The table lists minimum optical phonon frequency, electronic permittivity, density and static permittivity for 6 crystals that contain oxygen. All values were calculated with PBE+D3(BJ)-ATM in the unnamed plane-wave code.

```
crystal  structure  min. optical phonon at Γ (cm⁻¹)  electronic relative permittivity  density (g/cm³)  static relative permittivity
ZrSnO3         R3m                              135                              5.84            5.817                          26.8
La2O3        P-3m1                              101                              4.80            6.636                          27.6
GeO2        rutile                              146                              4.52            6.030                          14.7
Y2O3         P-3m1                              137                              4.43            5.551                          20.2
SiO2        P3_121                              126                              2.50            2.624                           4.7
KSrCO3F      P-6m2                               70                              2.33            3.001                          11.2
```

As a tendency, a higher density goes with a higher static permittivity. The tendency does not hold for GeO2 and ZrSnO3. GeO2 has a higher density (6.030 g/cm³ vs. 5.817 g/cm³). Its static permittivity is nonetheless lower (14.7 vs. 26.8). The highest density belongs to La2O3. The lowest belongs to SiO2.